Calculated net spin moment per atom and work function of films with (11-20) faces

Using SIESTA 5.4.2 at the PBE level, we obtain the net spin moment per atom and work function for 12 films with (11-20) faces. The table below summarizes them. A relaxation with PBEsol precedes these calculations and fixes the crystal structures.

```
crystal,crystal structure,film,net moment per atom (μB),work function (eV)
MgNiO2(11-20),R-3m,7.4 Å,0.401,3.553
NiPd(11-20),R-3m,6.6 Å,0.541,4.269
NiPt(11-20),R-3m,9.4 Å,0.566,4.653
CrCuS2(11-20),R3m,5.2 Å,0.750,4.894
CoNiCu(11-20),P3m1,6.2 Å,0.810,4.080
CoAg(11-20),R-3m,6.7 Å,0.881,4.024
TiCrSe2(11-20),P-3m1,7.1 Å,1.024,4.114
CoRh(11-20),WC type,6.5 Å,1.357,4.093
Mn3Cd2Te5(11-20),R3m,6.8 Å,1.478,4.660
Mn2NiAuSb2(11-20),R3m,4.3 Å,1.500,4.222
MnSb(11-20),NiAs type,8.0 Å,1.631,4.126
FeNi(11-20),R-3m,8.7 Å,1.717,3.837
```

Knowing the net spin moment per atom of a crystal in this table tells little about its work function. Among these crystals, CrCuS2(11-20) has the largest work function, 4.894 eV, and MgNiO2(11-20) the smallest, 3.553 eV.